### Computed elastic constant C11, elastic constant C33 and transverse speed of sound for a set of crystals that contain silicon

For 17 crystals that contain silicon, the elastic constant C11, elastic constant C33 and transverse speed of sound were computed with SevenNet-l3i5. The program used was SevenNet 0.13.0. The table summarises the results.

```
crystal,structure,C11 (GPa),C33 (GPa),transverse speed of sound (km/s)
BaMg4Si3,P4/mmm,83.40,77.45,2.805
SiGe3,P-4m2,121.09,108.59,2.730
Mg4SiGeO8,P3m1,163.53,314.83,4.146
YCu2SiGe,I4mm,164.03,166.43,2.698
NiPtRu2Si8,R3m,166.74,241.30,1.707
VAlSi2S2,P4mm,176.75,143.76,3.151
CoNiIrSi6,I4mm,209.24,214.06,2.294
FeSi2,P4/mmm,224.58,381.08,3.535
Ru4Si3Ge,R3,233.41,256.30,2.488
NbWSiC,R3m,243.02,342.95,2.597
MnSi2,I4/mcm,243.57,244.43,3.690
ZrSiC2,P6_3mc,245.82,231.42,3.226
TaNbSiC,R3m,264.96,277.47,2.962
Hf5SiN8,R-3m,324.32,301.75,2.605
CoPtSi,P6_3/mmc,361.24,323.06,2.094
NbSi7C8,P3m1,373.07,402.35,5.271
SiC,R3m,386.20,442.08,6.276
```

In most cases, a crystal whose elastic constant C33 is higher also has an elastic constant C11 that is higher. The tendency does not hold for every pair. Compare Mg4SiGeO8 and ZrSiC2: Mg4SiGeO8 has the higher elastic constant C33 (314.83 GPa against 231.42 GPa), while its elastic constant C11 is lower (163.53 GPa against 245.82 GPa). The elastic constant C33 ranges from 77.45 GPa for BaMg4Si3 to 442.08 GPa for SiC. Of the crystals in the table, 5 contain carbon. Their mean elastic constant C33 is 339.25 GPa, whereas the remaining crystals have a mean of 231.09 GPa.